Calculations with PBE+D3(BJ) in VASP supplied the density and volume per atom of the 16 crystals that contain aluminium shown in the table. Mean atomic masses in the table follow from the formulas and are not outputs of the calculations.

| crystal | density (g/cm³) | volume per atom (Å³) | mean atomic mass (u) |
|---|---|---|---|
| Al2Pt (antifluorite) | 8.123 | 16.97 | 83.01 |
| Al2Au (antifluorite) | 7.760 | 17.90 | 83.64 |
| AlNi3 (Fm-3m) | 7.663 | 11.00 | 50.77 |
| LaAl3Ag (Cmcm) | 5.338 | 20.39 | 65.55 |
| AlSn (WC type) | 4.976 | 24.31 | 72.85 |
| Ti2AlN (P6_3/mmc) | 4.448 | 12.76 | 34.18 |
| TiAl (WC type) | 3.894 | 15.96 | 37.42 |
| TiAl3 (I4/mmm) | 3.500 | 15.28 | 32.20 |
| TiAl3 (Pmm2) | 3.428 | 15.60 | 32.20 |
| Al2O3 (P-6m2) | 3.284 | 10.31 | 20.39 |
| AlN (wurtzite) | 3.272 | 10.40 | 20.49 |
| AlN (zinc blende) | 3.263 | 10.43 | 20.49 |
| ScAl3 (Cu3Au type) | 3.149 | 16.60 | 31.48 |
| Al32Si (Pm) | 2.786 | 16.10 | 27.02 |
| AlSi16 (P1) | 2.470 | 18.84 | 28.02 |
| K2LiAlH6 (Fm-3m) | 1.733 | 11.32 | 11.82 |

AlSn shows the largest volume per atom in the table (24.31 Å³), while Al2O3 shows the smallest volume per atom (10.31 Å³). The volume per atom and the mean atomic mass tend to rise together in this table. One departure from the trend concerns Al32Si and AlNi3. The volume per atom is 16.10 Å³ for Al32Si and 11.00 Å³ for AlNi3, while the mean atomic mass is 27.02 u and 50.77 u respectively, so the mean atomic mass of Al32Si is lower. Of the entries, 3 contain nitrogen. Their volume per atom averages 11.20 Å³, against 16.20 Å³ for the others.